Computed volume per atom, density and maximum atomic spin moment for crystals of three elements

For 6 crystals of three elements, the table gives the volume per atom, density and maximum atomic spin moment as calculated with r2SCAN in VASP. The mean atomic mass comes from the formula, not from the calculations.

```
crystal,volume per atom (Å³),density (g/cm³),mean atomic mass (u),max. spin moment of an atom (μB)
CuCrO2 (C2/m),10.888,5.6,36.9,2.841
ErNi4Ag (F-43m),13.677,10.3,85.0,2.856
LiMnO2 (Pmmn),9.100,4.3,23.5,3.602
MnNi2Hg (Heusler),13.832,11.2,93.2,3.959
MnPtAs (half-Heusler),17.941,10.0,108.3,4.062
FePO4 (Pnma),11.017,3.8,25.1,4.188
```

No crystal in the table exceeds the volume per atom of MnPtAs (17.941 Å³), and none falls below that of LiMnO2 (9.100 Å³). Crystals with a larger volume per atom tend to have a higher mean atomic mass as well. The tendency does not hold for FePO4 and CuCrO2: the volume per atom of FePO4 is larger (11.017 Å³ against 10.888 Å³), but its mean atomic mass, 25.1 u, is lower than that of CuCrO2, 36.9 u. The 3 crystals that contain oxygen have a mean volume per atom of 10.335 Å³, the others one of 15.150 Å³.